I ran PBE calculations in the unnamed plane-wave code for 13 point defects in crystals that contain selenium. The table gives their outward shift of the neighbours, maximum shift of a host atom and defect formation energy.

```
crystal,crystal structure,defect,mean outward shift of neighbours (Å),max. shift of a host atom (Å),defect formation energy (eV)
Cu6SeS5,P3m1,"S vacancy (site 1 of 5), cell of 35 atoms",0.395,0.60,1.351
Cd5Se4S,Imm2,"S-on-Se antisite (site 2 of 2), cell of 30 atoms",-0.088,0.09,-0.030
HgCdSe2,R3m,"Se-on-Hg antisite, cell of 28 atoms",0.034,0.14,1.633
Al3GaIn4Se12,R3,"In vacancy (site 1 of 4), cell of 39 atoms",-0.124,0.35,3.738
Cu3Se2,P-42_1m,"Cu vacancy (7-fold site), cell of 29 atoms",-0.057,0.09,0.373
FeCuIr4Se8,F-43m,"Se vacancy (next to 1 Fe and 3 Ir), cell of 27 atoms",0.052,0.21,3.092
CdCu2GeSe4,I-42m,"Ge vacancy, cell of 31 atoms",-0.144,0.26,2.479
GaSe,–,"Se vacancy, sheet, cell of 63 atoms",-0.266,0.35,1.498
Cd4SeS3,Pmm2,"Cd vacancy (next to 4 S), cell of 31 atoms",-0.028,0.08,3.951
Bi2Se2O,–,"Se vacancy (4-fold site), sheet, cell of 19 atoms",0.011,0.81,1.032
Ga4In2SeS5,–,"Ga vacancy (site 3 of 4), sheet, cell of 35 atoms",-0.674,1.17,2.784
Pb7SeS6,C2/m,"Pb vacancy (site 4 of 4), cell of 27 atoms",0.153,0.18,2.315
Sc3BiTe3Se2S,–,"Se vacancy (next to 2 Bi and 4 Sc), sheet, cell of 19 atoms",-0.004,0.41,2.985
```

The Ga vacancy in Ga4In2SeS5 has the largest maximum shift of a host atom in the table, at 1.17 Å. The Cd vacancy in Cd4SeS3 has the smallest, at 0.08 Å. There is no clear link between outward shift of the neighbours and maximum shift of a host atom among these crystals. The 3 crystals that contain gallium have a mean maximum shift of a host atom of 0.62 Å. The others average 0.29 Å. Each defect is neutral. Its energy is for atoms exchanged with the pure elements.